Calculations with vdW-DF-cx in VASP give the densities of states near the Fermi level of the 8 crystals that contain tin shown in the table. These calculations start from structures relaxed with r2SCAN. The mean atomic mass is not a result of the calculations. It follows directly from the chemical formula.

\begin{tabular}{lrr}
\hline
crystal & DOS within 0.2 eV of the Fermi level (states/eV per atom) & mean atomic mass (u) \\
\hline
BeSnPb2Te4 (P2/m) & 0.081 & 132 \\
HgSnPb2Te4 (P2/m) & 0.271 & 156 \\
CoCu2SnSe4 (I-42m) & 0.446 & 78 \\
ScSn3 (P6\_3/mmc) & 0.613 & 100 \\
RuSn2 (I4/mcm) & 0.681 & 113 \\
Cd3SnTe2S2 (P4/mmm) & 0.195 & 97 \\
Cu3Sn (P6\_3/mmc) & 0.259 & 77 \\
ZnSnPb2Te4 (P2/m) & 0.171 & 139 \\
\hline
\end{tabular}

Reading down the density of states near the Fermi level column, the highest value is that of RuSn2, 0.681 states/eV per atom, and the lowest value is that of BeSnPb2Te4, 0.081 states/eV per atom. Knowing the mean atomic mass of a crystal in this table says little about its density of states near the Fermi level. Of the crystals in the table, 4 contain tellurium. Their mean density of states near the Fermi level is 0.180 states/eV per atom, against 0.500 states/eV per atom for the others.